## Calculated minimum direct gap and effective electron mass of crystals that contain iodine

Runs with PBEsol in PySCF give the minimum direct gap and effective electron mass of 6 crystals that contain iodine shown below. These calculations use structures relaxed earlier with r2SCAN. The calculations do not produce the mean atomic mass. The formula determines it.

| crystal | structure | mean atomic mass (u) | minimum direct gap (eV) | electron mass (mₑ) |
|---|---|---|---|---|
| CsCaIBr2 | P4/mmm | 92 | 4.24 | 0.307 |
| K2AgI3 | P-3m1 | 94 | 2.33 | 0.284 |
| CsGeI3 | cubic perovskite | 117 | 0.40 | 0.078 |
| CsPbI2Br | P4/mmm | 135 | 1.19 | 0.152 |
| CsGeI2Br | P4/mmm | 108 | 0.40 | 0.078 |
| Rb2AgI3 | P-3m1 | 110 | 2.26 | 0.290 |

A larger effective electron mass mostly goes with a larger minimum direct gap. Compare Rb2AgI3 with K2AgI3: the effective electron mass of Rb2AgI3 is larger at 0.290 mₑ (against 0.284 mₑ), but its minimum direct gap of 2.26 eV is smaller than the 2.33 eV of K2AgI3.